# Crystals that contain platinum: volume per atom and formation energy

Here we have 10 crystals that contain platinum, and for each one the volume per atom and formation energy were calculated with PW91, using SIESTA.

```
crystal	volume per atom (Å³)	formation energy (eV/atom)
Cs2AuPtO6 (Fm-3m)	15.58	-0.4911
AlAgPt3O8 (R3m)	12.22	-0.8190
Pd3PtSi2Ge2 (Pm)	16.13	-0.4550
Ga4NiCu4Pt (P4mm)	13.77	-0.1120
ScAgPt3O8 (R3m)	12.87	-1.0620
Al3CuPt (P3m1)	16.00	-0.6078
AlCu9Pt2 (P4/mmm)	12.73	-0.1642
Be12Pt (I4/mmm)	8.37	-0.1063
Al4Ni3Cu2Pt (P3m1)	14.15	-0.4494
Pd2PtIrSi2Ge2 (Pm)	15.95	-0.4654
```

Knowing the volume per atom of a crystal here doesn't tell you much about its formation energy, since the two aren't related in any obvious way.

Some of these crystals exist only on paper, and calculations of this kind don't show whether all of them can be made.